### Calculated maximum atomic spin moment, distance to the site's neighbours and gap between filled and empty levels for point defects in crystals that contain hafnium

The following data cover 6 point defects in crystals that contain hafnium. For each, the table gives the maximum atomic spin moment, distance to the site's neighbours and gap between filled and empty levels, calculated with r2SCAN in the unnamed code.

| crystal | crystal structure | defect | max. spin moment of an atom (μB) | mean distance to neighbours (Å) | gap between filled and empty levels (eV) |
|---|---|---|---|---|---|
| ZrHfO4 | I-4m2 | 20% Y | 0.145 | 2.237 | 0.0 |
| HfSiO4 | I4_1/amd | Cu-doped, cell of 48 atoms | 1.048 | 2.229 | 0.0 |
| HfSn3S8 | R-3m | Sb-doped, cell of 48 atoms | 0.232 | 2.873 | 0.3 |
| Zr3Hf3N4O6 | Cm | 16.7% V | 0.843 | 2.063 | 0.9 |
| HfO2 | P4_2/nmc | 6.25% Fe | 3.226 | 1.805 | 1.1 |
| La2MgHfO6 | P2_1/c | 4.17% N | 0.686 | 2.333 | 1.2 |

Broadly, the maximum atomic spin moment moves against the distance to the site's neighbours: a larger distance to the site's neighbours mostly goes with a smaller maximum atomic spin moment. Cu-doped HfSiO4 and Zr3Hf3N4O6 with 16.7% V show an exception. The distance to the site's neighbours is larger for Cu-doped HfSiO4 (2.229 Å, against 2.063 Å for Zr3Hf3N4O6 with 16.7% V), yet the maximum atomic spin moment of Cu-doped HfSiO4 is larger: 1.048 μB against 0.843 μB. Among these crystals the distance to the site's neighbours is largest for Sb-doped HfSn3S8 and smallest for HfO2 with 6.25% Fe, with values of 2.873 Å and 1.805 Å.